The table below lists formation energy, minimum optical phonon frequency, maximum zone-centre phonon frequency without LO shift and lattice parameter a for 12 crystals of space group Fmmm that contain tungsten, all calculated with PBEsol in the unnamed code.

| crystal | formation energy (eV/atom) | min. optical phonon at Γ (cm⁻¹) | max. phonon at Γ, no LO shift (cm⁻¹) | a (Å) |
|---|---|---|---|---|
| TaW2Si6 | -0.468 | 129 | 419.95 | 4.56 |
| NbW2Si6 | -0.494 | 130 | 417.15 | 4.55 |
| W2MoSi6 | -0.502 | 139 | 444.08 | 4.52 |
| VW2Si6 | -0.482 | 131 | 443.04 | 4.49 |
| Ta3W2 | -0.033 | 70 | 194.37 | 3.21 |
| Nb3W2 | -0.034 | 73 | 218.13 | 3.20 |
| TaW2 | -0.073 | 120 | 194.16 | 3.18 |
| NbW2 | -0.059 | 121 | 225.39 | 3.18 |
| TaW6 | -0.038 | 56 | 218.32 | 3.17 |
| AlW2 | 0.026 | -75 | 357.30 | 3.15 |
| TiW2 | -0.032 | 120 | 253.22 | 3.14 |
| W2Mo3 | -0.005 | 87 | 256.58 | 3.14 |

Lattice parameter a and formation energy tend to move in opposite directions here: where the lattice parameter a is larger, the formation energy is mostly lower. Compare Ta3W2 with TaW2: lattice parameter a is 3.21 Å and 3.18 Å, formation energy is -0.033 eV/atom and -0.073 eV/atom. So Ta3W2 has the larger lattice parameter a but the higher formation energy. In the phonon table below, any negative frequency is an imaginary frequency. Where one shows up, the structure isn't stable as it is.